The table lists the Debye temperature, Poisson's ratio and longitudinal speed of sound of 9 elemental crystals, calculated with PBE+D3(BJ) in GPAW 26.7.0.

| crystal | elastic Debye temperature (K) | Poisson's ratio | longitudinal speed of sound (km/s) |
|---|---|---|---|
| Se (P3_121) | 219 | 0.2215 | 3.2 |
| Sb (R-3m) | 226 | 0.2233 | 3.5 |
| Te (P3_121) | 200 | 0.2293 | 3.2 |
| S (P3_121) | 239 | 0.2640 | 3.6 |
| Al (fcc) | 497 | 0.3022 | 7.0 |
| Cu (fcc) | 381 | 0.3351 | 5.2 |
| Ag (fcc) | 236 | 0.3601 | 3.9 |
| Te (Pm-3m) | 132 | 0.4160 | 3.2 |
| Au (fcc) | 152 | 0.4248 | 3.2 |

Across the table, the Debye temperature ranged from 132 K for Te (Pm-3m) to 497 K for Al. Crystals with a higher longitudinal speed of sound mostly had a higher Debye temperature as well. Against this, Ag had a higher longitudinal speed of sound than S (3.9 km/s and 3.6 km/s), while its Debye temperature was lower (236 K and 239 K).